I used VASP with r2SCAN to calculate the Debye temperature, density of states near the Fermi level and elastic constant C12 of the 6 crystals of space group P4/mmm in this table.

\begin{tabular}{lrrr}
\hline
crystal & elastic Debye temperature (K) & DOS within 0.2 eV of the Fermi level (states/eV per atom) & C12 (GPa) \\
\hline
TiNbN2 & 747 & 0.5 & 259.6 \\
NbRh & 376 & 0.8 & 134.7 \\
Ti2Pb2O5 & 375 & 0.3 & 140.5 \\
VIr & 408 & 1.0 & 141.7 \\
Zr2BC & 617 & 0.3 & 139.8 \\
ZrMoCN & 688 & 0.4 & 253.6 \\
\hline
\end{tabular}

Sorting by Debye temperature roughly sorts by elastic constant C12 too, since higher Debye temperatures tend to come with higher elastic constants C12. NbRh and Ti2Pb2O5 go against this. NbRh has the higher Debye temperature of the two, 376 K compared with 375 K, but its elastic constant C12, 134.7 GPa, is lower than the 140.5 GPa of Ti2Pb2O5. Of all entries, TiNbN2 comes out with the highest elastic constant C12 (259.6 GPa). The lowest elastic constant C12 is that of NbRh, at 134.7 GPa.